Below are the mean nearest-neighbour distance and work function of 9 films with (11-20) faces, each obtained from a PBEsol calculation in VASP.

| crystal | crystal structure | film | mean nearest-neighbour distance (Å) | work function (eV) |
|---|---|---|---|---|
| Cd2SnTeSe2(11-20) | P-3m1 | 8.3 Å | 2.705 | 4.5 |
| IrRu(11-20) | WC type | 8.1 Å | 2.569 | 4.9 |
| TaWN2(11-20) | P3m1 | 9.1 Å | 2.000 | 4.3 |
| ZrHfCN(11-20) | P3m1 | 8.0 Å | 2.167 | 3.6 |
| MgBC(11-20) | P-6m2 | 10.0 Å | 1.870 | 3.4 |
| NiAg(11-20) | WC type | 6.7 Å | 2.460 | 4.5 |
| WMoB4(11-20) | R3m | 9.0 Å | 1.900 | 5.0 |
| InAg(11-20) | WC type | 4.8 Å | 2.792 | 4.4 |
| Al6Ag(11-20) | R-3 | 3.8 Å | 2.728 | 4.3 |

For InAg(11-20) the mean nearest-neighbour distance is 2.792 Å, the largest mean nearest-neighbour distance listed. For MgBC(11-20) it is 1.870 Å, the smallest mean nearest-neighbour distance listed. No trend links the work function to the mean nearest-neighbour distance among the listed crystals.